# Crystals that contain oxygen: formation energy and band gap

Using Quantum ESPRESSO at the PBEsol level, we obtain the formation energy and band gap for 13 crystals that contain oxygen. The table below summarizes them. The mean atomic mass does not come from the calculations. It follows directly from the formula.

| crystal | structure | mean atomic mass (u) | formation energy (eV/atom) | band gap (eV) |
|---|---|---|---|---|
| LaMnPO | P4/nmm | 60.21 | -1.98 | 0.0 |
| Na8HfO6 | R-3 | 30.56 | -1.75 | 2.6 |
| Sr2Zr2Ni3O8 | I4/mmm | 44.12 | -1.96 | 0.0 |
| ScCuW2O8 | P2 | 50.35 | -2.27 | 0.9 |
| BaCaZr2O6 | Fm-3m | 45.59 | -3.29 | 3.2 |
| AlGaO3 | Imma | 28.94 | -2.40 | 2.0 |
| LiHf2InO6 | Pmm2 | 57.47 | -2.65 | 2.2 |
| Ca2TiNiO6 | P4/mmm | 28.27 | -2.42 | 0.0 |
| Ca2TiFeO6 | P4/mmm | 27.99 | -2.64 | 0.0 |
| InAgPt3O8 | R3m | 71.99 | -0.70 | 0.7 |
| Sr2ScTaO6 | P4/mmm | 49.71 | -3.24 | 1.4 |
| K3NbO8 | I-42m | 28.18 | -1.47 | 2.8 |
| Li16Ta2As8O | R-3 | 40.31 | -0.76 | 1.6 |

Consider BaCaZr2O6 and Sr2ScTaO6. Their formation energy nearly coincides at -3.29 eV/atom and -3.24 eV/atom, while the band gap takes the distinct values 3.2 eV and 1.4 eV. The band gap does not follow the formation energy in any evident way here.